Calculated effective electron mass, volume per atom and band gap for crystals that contain potassium

The values in the table are computed ones: the effective electron mass, volume per atom and band gap of 11 crystals that contain potassium, from PBEsol runs in VASP.

```
crystal           structure  electron mass (mₑ)  volume per atom (Å³)  band gap (eV)
K5AuAs2            P6_3/mmc               0.230                33.633          0.382
KBaTiNbO6             F-43m               0.470                12.600          1.619
KHf2SbO6              I-42m               0.457                13.062          1.850
KAgCl2                   Cm               0.399                31.811          1.964
KYTi2O6                Amm2               1.192                11.626          2.138
K4SnO4                  P-1               0.450                19.926          2.429
KGaGeO4                P6_3               0.395                15.821          3.180
RbKAl2Cl8              Cmmm               0.479                25.871          3.666
K3Na2Cl5               Immm               0.422                27.079          4.926
KClO4                I4_1/a               0.599                14.991          5.529
KMgF3      cubic perovskite               0.510                12.652          7.130
```

Among these crystals, KYTi2O6 has the smallest volume per atom, 11.626 Å³, while K5AuAs2 has the largest volume per atom, 33.633 Å³. If you compare two crystals from the table, the one with the larger effective electron mass usually has the smaller volume per atom.

An example that breaks the trend is KClO4, which has a larger effective electron mass than KBaTiNbO6 (0.599 mₑ and 0.470 mₑ) but a volume per atom that is larger (14.991 Å³ and 12.600 Å³). The 6 crystals that contain oxygen have a mean volume per atom of 14.671 Å³, the others one of 26.209 Å³.

Not all of these crystals need be possible to make. Calculations like these cannot settle that, and some of the structures exist only on paper.